This page collects calculated band gaps for 12 crystals that contain germanium. The calculations used HSEsol as implemented in VASP. Structures come from an earlier relaxation with PBEsol. Mean atomic masses come directly from the formulas, not from the calculations.

| crystal | mean atomic mass (u) | band gap (eV) |
|---|---|---|
| GeSb2S4 (I-4m2) | 63.48 | 0.000 |
| Si5Ge3 (P3m1) | 44.79 | 0.861 |
| Si3Ge (P3m1) | 39.22 | 0.885 |
| GeO2 (I4_1/amd) | 34.88 | 4.252 |
| Ca3GeO (Imma) | 41.77 | 0.651 |
| GeO2 (P3_221) | 34.88 | 5.242 |
| LiGe2N3 (Cmc2_1) | 32.37 | 4.304 |
| Si2Ge3 (R-3m) | 54.81 | 0.887 |
| CsGeI3 (R3m) | 117.25 | 0.652 |
| Si15Ge (Amm2) | 30.87 | 1.050 |
| ZnGeN2 (P3m1) | 41.51 | 0.506 |
| SiGe3 (P6_3mc) | 61.49 | 0.830 |

The band gap is largest for GeO2 (P3_221) and smallest for GeSb2S4, with values of 5.242 eV and 0.000 eV. Crystals with a larger band gap mostly have a lower mean atomic mass. Compare Si2Ge3 and ZnGeN2: the band gap of Si2Ge3 is larger (0.887 eV against 0.506 eV), while its mean atomic mass of 54.81 u is higher than the 41.51 u of ZnGeN2. GeO2 (P3_221) and Si15Ge also go against the trend: GeO2 (P3_221) has the larger band gap (5.242 eV against 1.050 eV), yet its mean atomic mass is higher than that of Si15Ge (34.88 u against 30.87 u). Close in band gap (0.651 eV against 0.652 eV), Ca3GeO and CsGeI3 still differ clearly in mean atomic mass (41.77 u against 117.25 u).